For 19 crystals that contain carbon we calculated the density, static permittivity and refractive index with PBEsol, using VASP. The results are collected in the table below.

| crystal | structure | density (g/cm³) | static relative permittivity | long-wavelength refractive index |
|---|---|---|---|---|
| CN | Pnnm | 3.52 | 6.72 | 2.3 |
| Si7SnC8 | F-43m | 3.89 | 11.00 | 2.8 |
| GeCO4 | F-43m | 2.75 | 6.62 | 1.6 |
| SiGeSnCO8 | Imm2 | 4.24 | 9.45 | 1.9 |
| LiGaC | half-Heusler | 4.91 | 14.75 | 2.9 |
| Si7SnC8 | P3m1 | 3.88 | 11.02 | 2.7 |
| GeCO4 | I-4 | 3.73 | 6.08 | 1.8 |
| MgC2 | I4/mmm | 2.24 | 18.91 | 2.1 |
| GeSnC2 | Cm | 6.50 | 12.41 | 3.0 |
| K2ZnC2O6 | R-3m | 3.31 | 8.67 | 1.7 |
| KCaCO3F | P-6m2 | 2.65 | 8.37 | 1.6 |
| Y2CN2O2 | P-3m1 | 4.34 | 11.34 | 2.0 |
| SiC2N4 | Pn-3m | 1.21 | 4.61 | 1.6 |
| Be2C | antifluorite | 2.48 | 14.45 | 2.6 |
| CO2 | P4_12_12 | 3.22 | 7.09 | 1.8 |
| SiSnC2 | P-4m2 | 5.50 | 12.34 | 2.9 |
| Rb2MgC2O6 | R-3m | 3.65 | 6.68 | 1.6 |
| CO2 | P3_121 | 3.40 | 8.43 | 1.9 |
| GeC5 | P3m1 | 4.83 | 8.29 | 2.7 |

Sorting by refractive index and by static permittivity gives broadly similar orders, since crystals with a higher refractive index tend to have a higher static permittivity. CN and K2ZnC2O6 go against this tendency. The refractive index of CN (2.3) is higher than that of K2ZnC2O6 (1.7), yet its static permittivity (6.72) is lower than the static permittivity of K2ZnC2O6 (8.67). The mean static permittivity is 8.08 among the 9 crystals that contain oxygen and 11.45 among those that do not. Of the crystals listed, MgC2 has the highest static permittivity (18.91) and SiC2N4 has the lowest static permittivity (4.61).